## Calculated volume per atom and density of crystals of two elements

We calculated the volume per atom and density of 7 crystals of two elements. The method was PBE. The calculations ran in VASP 6.6.1. The column with the mean atomic mass needs no calculation. The formula determines it.

```
crystal	volume per atom (Å³)	mean atomic mass (u)	density (g/cm³)
AgI6 (Fm-3m)	38.3	124	5.38
Ca3Se (Cu3Au type)	32.1	50	2.57
Mg4S (P-43m)	24.8	26	1.73
TlOs (Fd-3m)	19.0	197	17.28
AlAu2 (P4/nmm)	18.1	140	12.88
Fe5Pt (P-6m2)	12.1	79	10.83
Be6N (P4mm)	11.5	10	1.40
```

The largest volume per atom in the table belongs to AgI6, at 38.3 Å³. The smallest belongs to Be6N, at 11.5 Å³. In this table the mean atomic mass and the volume per atom show no clear relation.